We ran PBEsol calculations in VASP on 11 crystals that contain nitrogen and collected their minimum optical phonon frequency, maximum zone-centre phonon frequency without LO shift and mean nearest-neighbour distance in the table below.

```
crystal     structure  min. optical phonon at Γ (cm⁻¹)  max. phonon at Γ, no LO shift (cm⁻¹)  mean nearest-neighbour distance (Å)
YTi2N        P6_3/mmc                           -46.95                                566.88                               2.3294
InTlN2           P3m1                            42.78                                550.38                               2.1874
Sc2Ga3InN6      P-3m1                            70.86                                654.84                               2.1715
Ta3W3N4          P4mm                            74.32                                608.73                               2.1702
TiMoCN           P3m1                           192.85                                656.18                               2.1424
Al3P2N           P3m1                            86.77                                667.01                               2.1309
Nb2VCN2        I4/mmm                           125.03                                774.28                               2.0999
Al2InSbN2       I-4m2                            79.29                                647.19                               2.0949
TiMoN            P3m1                           197.73                                600.12                               2.0663
Si2PbN4          Imma                            42.76                                804.18                               1.8855
AlBSbN         Pmc2_1                            10.35                                992.96                               1.8581
```

No crystal in the table has a mean nearest-neighbour distance above that of YTi2N (2.3294 Å) or below that of AlBSbN (1.8581 Å). On the whole, the mean nearest-neighbour distance goes down as the maximum zone-centre phonon frequency without LO shift goes up. Expect some exceptions. For TiMoCN and TiMoN the rule breaks down. The maximum zone-centre phonon frequency without LO shift is 656.18 cm⁻¹ for TiMoCN and 600.12 cm⁻¹ for TiMoN, while the mean nearest-neighbour distance is 2.1424 Å for TiMoCN and 2.0663 Å for TiMoN, so the mean nearest-neighbour distance of TiMoCN is larger. For those new to these tables: negative frequencies are how imaginary modes are written here. Any such mode tells us the structure is not stable as built. Not every crystal listed here need exist outside the calculation. Calculations of this kind do not show whether they can all be made, and some exist only on paper.